Computed Fermi velocity and density of states near the Fermi level of elemental crystals

Here we have 19 elemental crystals, and the table gives their Fermi velocity and density of states near the Fermi level as we calculate them with LDA (VWN) in FLEUR. We take the crystal structures as relaxed beforehand with PBE, and compute everything here on top of them.

| crystal | structure | mean Fermi velocity (×10⁵ m/s) | DOS within 0.2 eV of the Fermi level (states/eV per atom) |
|---|---|---|---|
| Al | fcc | 15.23 | 0.398 |
| In | fcc | 14.42 | 0.432 |
| In | bcc | 14.39 | 0.471 |
| Au | bcc | 13.65 | 0.295 |
| Sb | fcc | 13.23 | 0.724 |
| Pb | bcc | 12.65 | 0.609 |
| Cu | fcc | 10.84 | 0.306 |
| Cu | hcp | 9.56 | 0.334 |
| Mo | bcc | 7.85 | 0.633 |
| Ir | fcc | 7.74 | 0.945 |
| Rh | fcc | 5.92 | 1.350 |
| Ta | fcc | 5.48 | 1.265 |
| Mo | fcc | 5.37 | 1.277 |
| Nb | fcc | 5.10 | 1.521 |
| Co | fcc | 3.60 | 1.208 |
| Fe | fcc | 3.46 | 1.818 |
| Ti | fcc | 3.39 | 1.759 |
| Hf | P6/mmm | 3.14 | 0.890 |
| Pd | hcp | 2.40 | 2.405 |

Fermi velocity and density of states near the Fermi level tend to pull in opposite directions here: a higher Fermi velocity usually comes with a lower density of states near the Fermi level. One exception shows up with Rh and Hf: Rh has the higher Fermi velocity (5.92 ×10⁵ m/s against 3.14 ×10⁵ m/s), and still its density of states near the Fermi level is higher, 1.350 states/eV per atom against 0.890 states/eV per atom. Now look at In (bcc) and Cu (fcc), which give another exception. The Fermi velocity of In (bcc) is higher (14.39 ×10⁵ m/s versus 10.84 ×10⁵ m/s), but its density of states near the Fermi level comes out higher than that of Cu (fcc) (0.471 states/eV per atom versus 0.306 states/eV per atom). The density of states near the Fermi level runs from 0.295 states/eV per atom for Au up to 2.405 states/eV per atom for Pd.